Here are 15 crystals that contain vanadium together with their elastic constant C33, transverse speed of sound, Young's modulus and mean nearest-neighbour distance. These values are calculated, not measured: the method is PET-OMat-S, and the program is UPET 0.3.1.

| crystal | C33 (GPa) | transverse speed of sound (km/s) | Young's modulus (GPa) | mean nearest-neighbour distance (Å) |
|---|---|---|---|---|
| HfV2WN2 (P4mm) | 420.15 | 3.23 | 309.4 | 2.120 |
| PrVSO2 (P4/mmm) | 241.88 | 3.14 | 143.8 | 2.249 |
| V5W2N7 (P-6m2) | 790.15 | 4.89 | 551.6 | 2.098 |
| HfTiVN3 (P3m1) | 414.73 | 3.97 | 345.4 | 2.142 |
| YVAl6 (I4mm) | 162.26 | 4.03 | 145.0 | 2.767 |
| HfV2WN4 (P3m1) | 695.36 | 4.41 | 518.6 | 2.131 |
| V3Al2WC2 (P3m1) | 305.28 | 4.18 | 294.7 | 2.213 |
| V2Al3As3 (R32) | 134.33 | 2.45 | 85.5 | 2.573 |
| Hf4VN5 (R-3m) | 402.20 | 3.31 | 345.6 | 2.220 |
| VGaSiC (P3m1) | 216.52 | 2.08 | 53.9 | 2.022 |
| VSn3S8 (R-3m) | 85.58 | 2.44 | 58.0 | 2.489 |
| TiVMnNi (P4mm) | 226.45 | 2.85 | 153.8 | 2.518 |
| ZrV2C3 (I4/mmm) | 479.51 | 5.07 | 383.6 | 2.060 |
| VMoAs2 (P3m1) | 317.24 | 3.51 | 238.1 | 2.524 |
| ScVB2O6 (R-3) | 207.71 | 4.68 | 203.9 | 1.532 |

Reading down the elastic constant C33 column, V5W2N7 has the highest value at 790.15 GPa, and VSn3S8 has the lowest at 85.58 GPa. Comparing the columns, crystals with a higher Young's modulus mostly have a higher elastic constant C33 as well.

A departure from this is found for ScVB2O6 and PrVSO2. Although the Young's modulus of ScVB2O6 is higher (203.9 GPa versus 143.8 GPa), its elastic constant C33 is lower (207.71 GPa versus 241.88 GPa). The 5 crystals that contain nitrogen have a mean elastic constant C33 of 544.52 GPa. For the others, the mean is 237.68 GPa.